For 9 crystals of space group Pmn2_1 that contain sulfur, the density and mean nearest-neighbour distance were calculated with PET-MAD-S 1.6 using UPET, and the results are collected below. Unlike the calculated columns, the mean atomic mass comes from the formula.

\begin{tabular}{lrrr}
\hline
crystal & density (g/cm³) & mean nearest-neighbour distance (Å) & mean atomic mass (u) \\
\hline
AlCuS2 & 3.5 & 2.2239 & 39 \\
Li2CdSnS4 & 3.4 & 2.4249 & 47 \\
Cd2SeS & 5.2 & 2.5722 & 84 \\
GaCd2AgS4 & 4.7 & 2.3803 & 66 \\
CdZnS2 & 4.5 & 2.3815 & 60 \\
Mg2SeS & 2.7 & 2.4819 & 40 \\
InCd2AgS4 & 4.8 & 2.5022 & 72 \\
Mg3AlBS6 & 2.3 & 2.1581 & 28 \\
Mg2GaAgS4 & 3.3 & 2.3560 & 44 \\
\hline
\end{tabular}

The density is highest for Cd2SeS, at 5.2 g/cm³, and lowest for Mg3AlBS6, at 2.3 g/cm³. In most cases, the higher the density, the higher the mean atomic mass. The trend does not hold for AlCuS2 and Mg2GaAgS4, among others: AlCuS2 has the higher density of the two (3.5 g/cm³ against 3.3 g/cm³) but a lower mean atomic mass (39 u against 44 u). The lower density of Mg2GaAgS4 comes from the space its atoms occupy: 22.223 Å³ per atom, against 18.548 Å³ for AlCuS2. This outweighs their greater mass. The mean density is 2.8 g/cm³ among the 3 crystals that contain magnesium and 4.3 g/cm³ among the rest. Whether each of these crystals can actually be made is not settled by such calculations, and some are known only in theory.